Computed density of states near the Fermi level and defect formation energy for oxygen vacancies

For 9 oxygen vacancies, the density of states near the Fermi level and defect formation energy were calculated with PBEsol. The calculations were performed with VASP, and the results are collected in the table.

```
crystal     crystal structure                                      defect  DOS within 0.4 eV of the Fermi level (states/eV per atom)  defect formation energy (eV)
Ba2CuHgO4              P4/mmm   O vacancy (6-fold site), cell of 31 atoms                                                       0.16                         2.539
IrWO6                  P4/mmm  O vacancy (next to 2 Ir), cell of 31 atoms                                                       0.48                         2.791
MnIn2FeO6               P-6m2  O vacancy (next to 3 Fe), cell of 29 atoms                                                       0.31                         2.832
CsOs2O6                 Fd-3m                 O vacancy, cell of 35 atoms                                                       0.55                         3.040
CuBiTeO                P4/nmm                 O vacancy, cell of 31 atoms                                                       0.16                         3.192
Ba3ZrRu2O9           P6_3/mmc  O vacancy (next to 2 Ru), cell of 29 atoms                                                       0.46                         3.737
RuO2                     Pa-3                 O vacancy, cell of 23 atoms                                                       0.59                         4.039
Zr4Pd2O                 Fd-3m                 O vacancy, cell of 27 atoms                                                       1.05                         6.154
Zr4O                    Pm-3m                 O vacancy, cell of 39 atoms                                                       0.89                         6.321
```

Averaged over the 3 crystals that contain zirconium, the density of states near the Fermi level is 0.80 states/eV per atom. For the other crystals, the average is 0.38 states/eV per atom. The defect formation energies and densities of states near the Fermi level in the table are broadly correlated: crystals with a higher defect formation energy mostly show a higher density of states near the Fermi level. Counter to this tendency, the density of states near the Fermi level of the O vacancy in CuBiTeO (0.16 states/eV per atom) is lower than that of the O vacancy in IrWO6 (0.48 states/eV per atom), even though the defect formation energy of the O vacancy in CuBiTeO is higher (3.192 eV vs 2.791 eV).

Only neutral defects were considered, with energies referenced to the pure elements as the source and sink of atoms.